# Volume per atom and density of crystals of space group I4_1/amd

The table lists the volume per atom and density of 13 crystals of space group I4_1/amd, as calculated with PBE in the unnamed plane-wave code. The mean atomic mass is not a result of the calculations but follows from the chemical formula.

| crystal | volume per atom (Å³) | mean atomic mass (u) | density (g/cm³) |
|---|---|---|---|
| Pb | 33.30 | 207.2 | 10.3 |
| Hf | 23.32 | 178.5 | 12.7 |
| Ba2Sr | 61.94 | 120.8 | 3.2 |
| Cd | 25.86 | 112.4 | 7.2 |
| Rh | 15.60 | 102.9 | 11.0 |
| BeRh2 | 12.41 | 71.6 | 9.6 |
| Y2P | 27.93 | 69.6 | 4.1 |
| Zn | 17.34 | 65.4 | 6.3 |
| Fe | 12.83 | 55.8 | 7.2 |
| Ga2B | 14.77 | 50.1 | 5.6 |
| Al | 17.46 | 27.0 | 2.6 |
| ScAlN2 | 10.13 | 25.0 | 4.1 |
| F | 11.29 | 19.0 | 2.8 |

In most cases, the density is higher where the mean atomic mass is higher. One departure is seen for Ba2Sr, whose mean atomic mass of 120.8 u is higher than the 55.8 u of Fe, while its density of 3.2 g/cm³ is lower than the 7.2 g/cm³ of Fe.

The lower density of Ba2Sr compared with Fe, despite its heavier atoms, is explained by the greater volume per atom, 61.94 Å³ against 12.83 Å³. The highest density in the table is found for Hf (12.7 g/cm³), the lowest for Al (2.6 g/cm³).